The table below gives the density of states near the Fermi level and surface energy of 11 films with (010) faces, which I calculated with PBEsol in Quantum ESPRESSO 7.5.

```
crystal       crystal structure    film  DOS within 0.2 eV of the Fermi level (states/eV per atom)  surface energy (J/m²)
PdSe2(010)                 Pa-3   9.5 Å                                                        0.4                  0.350
Ca2In(010)                 Pnma   8.0 Å                                                        1.0                  0.732
Mg3NiC4(010)               Immm  10.8 Å                                                        0.3                  1.273
YMgRu(010)                 Cmcm   9.1 Å                                                        1.1                  1.505
YZrPt2(010)                Amm2   7.0 Å                                                        0.5                  1.570
TaNbAsP(010)               Imm2   8.5 Å                                                        0.7                  2.830
TaW(010)                   Cmme  11.5 Å                                                        0.8                  3.052
Zr4CN3(010)                C2/m   8.1 Å                                                        0.4                  3.069
VNi2(010)                  Immm   7.0 Å                                                        1.3                  3.259
Mo2C(010)                  Pbcn   9.0 Å                                                        0.7                  3.377
Ta3B4(010)                 Immm   6.5 Å                                                        0.5                  4.072
```

In this set, knowing the surface energy of a crystal tells little about its density of states near the Fermi level. The 3 crystals that contain tantalum have a mean surface energy of 3.318 J/m², against 1.892 J/m² for the others.